### Computed change in volume per atom and distance to the site's neighbours for a set of point defects in crystals that contain tellurium

We calculated the change in volume per atom and distance to the site's neighbours of 7 point defects in crystals that contain tellurium with PBEsol, using the unnamed code, and collect the results in the table below.

```
crystal        crystal structure                      defect  change in volume (%)  mean distance to neighbours (Å)
CdAg2GeTe2Se2                 C2  Cu-doped, cell of 32 atoms                  -1.5                            2.472
InCuTe2                    I-42d                       5% Bi                   0.2                            2.723
Ga4SnSb2Te                 I-42m  Cl-doped, cell of 32 atoms                   0.3                            2.773
In2GeTe                    I-42d  Sb-doped, cell of 32 atoms                   2.0                            2.822
Mg4CdTe4Se                  R-3m                      25% Sb                   4.2                            3.076
HgTe                 zinc blende                       25% I                   7.4                            3.089
Sn3Te2Se                   P-3m1  Br-doped, cell of 24 atoms                   2.1                            3.129
```

- For the majority of entries, a crystal whose change in volume per atom is larger than that of another also has a larger distance to the site's neighbours.
- Comparing Mg4CdTe4Se with 25% Sb and Br-doped Sn3Te2Se shows a deviation from this behaviour, since Mg4CdTe4Se with 25% Sb combines a larger change in volume per atom (4.2 % against 2.1 %) with a distance to the site's neighbours that is smaller (3.076 Å against 3.129 Å).
- With a distance to the site's neighbours of 3.129 Å, Br-doped Sn3Te2Se stands at the upper end of the range, while Cu-doped CdAg2GeTe2Se2, at 2.472 Å, marks the lower end.